For 16 crystals of two elements, the band gaps listed here were obtained from calculations with optB88-vdW, carried out in CP2K. These calculations start from structures that had been relaxed with r2SCAN+D3(BJ). It should be understood that the mean atomic mass follows from the formula and is not a calculated result.

```
crystal           band gap (eV)  mean atomic mass (u)
TaSe2 (P6_3/mmc)          0.000                112.96
NbCl5 (I4/m)              1.694                 45.03
SiP (Cmc2_1)              1.276                 29.53
NbBr5 (I4/m)              1.058                 82.07
InSe (R3m)                0.321                 96.90
NbH5 (I4/m)               0.000                 16.32
BiBr3 (P2_1/c)            2.661                112.17
NbSe2 (P6_3/mmc)          0.000                 83.62
HgBr (I4/mmm)             1.789                140.25
ZrSe3 (P2_1/m)            0.359                 82.03
TaSe5 (Cmcm)              0.000                 95.97
WSe3 (P4/mbm)             0.270                105.19
In2Se3 (R3m)              0.000                 93.31
Sb8Se9 (R-3m)             0.000                 99.11
NbF5 (I4/m)               4.574                 31.32
CrO3 (Ama2)               1.801                 25.00
```

Comparison of the mean atomic mass with the band gap reveals no consistent tendency in either direction. A similar mean atomic mass, 112.96 u for TaSe2 and 112.17 u for BiBr3, is accompanied here by a distinct difference in band gap, 0.000 eV as compared with 2.661 eV.